### Films with (010) faces that contain phosphorus and their minimum direct gap, surface energy, ionisation energy and electron affinity

The minimum direct gap, surface energy, ionisation energy and electron affinity in this table came from r2SCAN calculations run in GPAW 26.7.0, one for each of the 9 films with (010) faces that contain phosphorus.

```
crystal         crystal structure    film  minimum direct gap (eV)  surface energy (J/m²)  ionisation energy (eV)  electron affinity (eV)
Al3SbPN(010)                   Cm   7.3 Å                    1.444                   0.55                   5.210                   3.767
AlB3P2N2(010)                  Cm   7.6 Å                    1.299                   0.62                   4.975                   3.924
Al4Sb2AsP(010)                 Cm  10.4 Å                    1.114                   0.66                   5.221                   4.412
AlIn2SbP2(010)               Imm2  10.7 Å                    0.939                   0.68                   4.816                   4.138
Ga3As2P(010)                 Imm2  17.8 Å                    1.580                   0.72                   5.267                   4.020
In3AsP2(010)                 Imm2   6.3 Å                    1.253                   0.75                   5.228                   4.488
Al5SbAs3P(010)                 Cm   8.1 Å                    1.517                   0.80                   5.599                   4.100
Al4As3P(010)                   Cm   9.9 Å                    2.192                   0.81                   5.784                   3.742
Al4AsP3(010)                   Cm   5.9 Å                    0.664                   1.04                   5.706                   5.041
```

On the whole, minimum direct gap and electron affinity pulled in opposite directions here. Where the minimum direct gap was larger, the electron affinity was mostly smaller. Take Ga3As2P(010) and Al3SbPN(010). Ga3As2P(010) had a larger minimum direct gap (1.580 eV vs. 1.444 eV) but a larger electron affinity (4.020 eV vs. 3.767 eV), which went against the trend. In3AsP2(010) and AlIn2SbP2(010) broke the pattern too: In3AsP2(010) had the larger minimum direct gap, 1.253 eV against 0.939 eV, yet its electron affinity was larger, 4.488 eV against 4.138 eV. The largest minimum direct gap in the table belonged to Al4As3P(010) (2.192 eV), and the smallest minimum direct gap belonged to Al4AsP3(010) (0.664 eV).